### The lattice parameter a, density and formation energy of crystals of space group Pm-3n from calculation

Below are the lattice parameter a, density and formation energy of 8 crystals of space group Pm-3n. They were calculated, not measured. The method was PBEsol, and the program was GPAW.

```
crystal   a (Å)  density (g/cm³)  formation energy (eV/atom)
Nb3Si    5.0559            7.884                       -0.43
Ti3Ag    5.0648            6.428                       -0.04
Nb3Hg    5.2302           11.126                        0.07
Nb3Pb    5.2989           10.847                        0.04
MgNb3    5.2242            7.058                        0.29
Nb3Ge    5.0999            8.797                       -0.35
Ta3Pb    5.3104           16.634                        0.22
Nb3Sn    5.2519            9.112                       -0.23
```

Crystals with a larger lattice parameter a mostly have a higher density as well. Ti3Ag and Nb3Si go against this tendency. Ti3Ag has the larger lattice parameter a, 5.0648 Å against 5.0559 Å. Yet its density is lower, 6.428 g/cm³ against 7.884 g/cm³.